**Films that contain ruthenium: mean nearest-neighbour distance and surface energy**

The table lists 7 films that contain ruthenium with their mean nearest-neighbour distance and surface energy. Every value comes from my PET-OMAD-S calculations in UPET.

```
crystal        crystal structure    film  mean nearest-neighbour distance (Å)  surface energy (J/m²)
CaRu4Sn6(001)              I-42m   4.9 Å                                 2.72                  1.398
ScRu(110)              CsCl type  13.4 Å                                 2.70                  2.016
AgIrRu2(110)                Pmmm   6.7 Å                                 2.61                  2.041
LaRu2As2(100)             I4/mmm   8.4 Å                                 2.53                  1.409
RhRu(11-20)                 R-3m   4.0 Å                                 2.49                  2.917
LuRu2Si2(100)             I4/mmm   4.2 Å                                 2.45                  2.199
Ru2Si(001)                  Pnma  14.8 Å                                 2.42                  2.540
```

I see a general trend: a higher surface energy usually comes with a smaller mean nearest-neighbour distance. One case that goes against this is ScRu(110) and LaRu2As2(100): ScRu(110) has the higher surface energy of the two (2.016 J/m² against 1.409 J/m²), yet its mean nearest-neighbour distance of 2.70 Å is larger than the 2.53 Å of LaRu2As2(100).